Lattice parameters a of crystals with the rock-salt structure

The table below lists the lattice parameters a of 7 crystals with the rock-salt structure, calculated with r2SCAN in VASP 6.6.1. The values of the mean atomic mass derive from the formula of each crystal, not from the calculations.

```
crystal  a (Å)  mean atomic mass (u)
BaTe      7.09                132.47
BiC       5.11                110.50
AlCl      6.09                 31.22
GeF       5.08                 45.81
TiTe      5.65                 87.73
SrCl      6.00                 61.54
NbCu      5.09                 78.23
```

Of all entries, BaTe shows the largest lattice parameter a, 7.09 Å, and GeF the smallest, 5.08 Å. Within this set, the mean atomic mass does not vary in any consistent way with the lattice parameter a. Despite a similar lattice parameter a, 5.11 Å for BiC and 5.08 Å for GeF, the two crystals differ considerably in mean atomic mass: 110.50 u and 45.81 u.